The 8 crystals that contain tungsten in the table come with their densities of states near the Fermi level. These are r2SCAN results from GPAW. Before these calculations, all structures had been relaxed with PBEsol. Note on the mass column: these values come from the formulas, not from the calculations.

\begin{tabular}{lrrr}
\hline
crystal & structure & DOS within 0.2 eV of the Fermi level (states/eV per atom) & mean atomic mass (u) \\
\hline
Ta2VW3 & Cmmm & 0.74 & 161 \\
CuW & Pmma & 0.56 & 124 \\
W4GeC3 & P-43m & 0.40 & 106 \\
WN & WC type & 0.48 & 99 \\
WC & Cmcm & 0.40 & 98 \\
WS2 & rutile & 0.50 & 83 \\
CrWCN & P3m1 & 0.51 & 65 \\
TiCr2WC2 & P4mm & 0.57 & 60 \\
\hline
\end{tabular}

We see no clear pattern between density of states near the Fermi level and mean atomic mass in this set. Among the entries, 4 contain carbon. Their density of states near the Fermi level averages 0.47 states/eV per atom, while the other crystals average 0.57 states/eV per atom.